# Distance to the site's neighbours and change in volume per atom in indium-doped crystals

This table covers 17 indium-doped crystals. For each, it gives the distance to the site's neighbours and change in volume per atom. We calculated them with PBE in Quantum ESPRESSO.

```
crystal  crystal structure                                                             defect  mean distance to neighbours (Å)  change in volume (%)
Si2GeN4                 P1                                         In-doped, cell of 28 atoms                             2.05                 3.109
Si3GeO8               Cmmm                                         In-doped, cell of 24 atoms                             2.07                 8.007
Si3N4                I-43d                                         In-doped, cell of 28 atoms                             2.08                 4.729
RhO2              P4_2/mnm                                         In-doped, cell of 24 atoms                             2.10                 3.257
SnO2              P4_2/mnm                                         In-doped, cell of 24 atoms                             2.16                 1.674
Si2Ge                 P3m1                                         In-doped, cell of 24 atoms                             2.55                 2.003
MgAl3B8             P6/mmm                                         In-doped, cell of 48 atoms                             2.56                 1.415
CdSnS3                 R-3                                         In-doped, cell of 30 atoms                             2.61                 0.903
CoNiSi4               R-3m                                         In-doped, cell of 24 atoms                             2.64                 3.478
LiHgP                  R3m  In-doped, +3% biaxial strain in the (111) plane, cell of 24 atoms                             2.67                 0.511
AlRu2Mo            Heusler                                         In-doped, cell of 32 atoms                             2.73                 1.396
Ge                P4_32_12                                         In-doped, cell of 24 atoms                             2.73                 1.407
ZnCdSeS               P3m1                                         In-doped, cell of 36 atoms                             2.74                 2.280
GaMo6As               Pm-3                                         In-doped, cell of 32 atoms                             2.83                 1.222
PbS              rock salt                                         In-doped, cell of 32 atoms                             2.94                -0.850
NaLiHg               P-6m2                                         In-doped, cell of 36 atoms                             3.00                 0.832
PbTe             rock salt                                         In-doped, cell of 32 atoms                             3.23                -0.648
```

Of all crystals here, In-doped PbTe has the largest distance to the site's neighbours, with 3.23 Å. At the other end is In-doped Si2GeN4, with 2.05 Å. The change in volume per atom and the distance to the site's neighbours tend to move in opposite directions. A larger change in volume per atom usually goes with a smaller distance to the site's neighbours. In-doped ZnCdSeS and In-doped CdSnS3 break the pattern. The change in volume per atom is 2.280 % for In-doped ZnCdSeS and 0.903 % for In-doped CdSnS3. The distance to the site's neighbours is 2.74 Å for In-doped ZnCdSeS and 2.61 Å for In-doped CdSnS3, so that of In-doped ZnCdSeS is larger. The mean distance to the site's neighbours is 2.11 Å for the 3 crystals that contain oxygen. It is 2.67 Å for the remaining ones.